### Calculated maximum atomic spin moment and maximum gap near the Fermi level of point defects in crystals that contain oxygen

SIESTA calculations with PW91 provided the maximum atomic spin moment and maximum gap near the Fermi level of the 10 point defects in crystals that contain oxygen in the table. These calculations used structures relaxed in advance with r2SCAN.

| crystal | crystal structure | defect | max. spin moment of an atom (μB) | max. gap near the Fermi level (eV) |
|---|---|---|---|---|
| MgCdSn2O6 | R3 | In-doped, cell of 40 atoms | 0.104 | 1.71 |
| BPO4 | I-4 | Sn-doped, cell of 30 atoms | 0.170 | 4.57 |
| Si2N2O | Cmc2_1 | B-doped, cell of 30 atoms | 0.272 | 5.15 |
| Li2GeO3 | Cmc2_1 | Cl-doped, cell of 36 atoms | 0.328 | 2.43 |
| KPH2SO3 | Cm | H vacancy, cell of 31 atoms | 0.511 | 4.63 |
| AlGa3O6 | R3 | Al vacancy, cell of 39 atoms | 0.525 | 2.97 |
| HfO2 | P4_2/nmc | Hf vacancy, cell of 23 atoms | 0.704 | 3.24 |
| LaY2AlO6 | R3 | 8.33% N | 0.728 | 2.69 |
| ZrHfO4 | P-4m2 | Hf vacancy, cell of 23 atoms | 0.752 | 2.62 |
| ZrHf2TiO8 | I-4 | Ti vacancy, cell of 47 atoms | 0.754 | 2.44 |

The values show no systematic dependence of the maximum atomic spin moment on the maximum gap near the Fermi level. Although their maximum gap near the Fermi level is almost equal, 4.57 eV for Sn-doped BPO4 and 4.63 eV for the H vacancy in KPH2SO3, the two differ clearly in maximum atomic spin moment: 0.170 μB against 0.511 μB.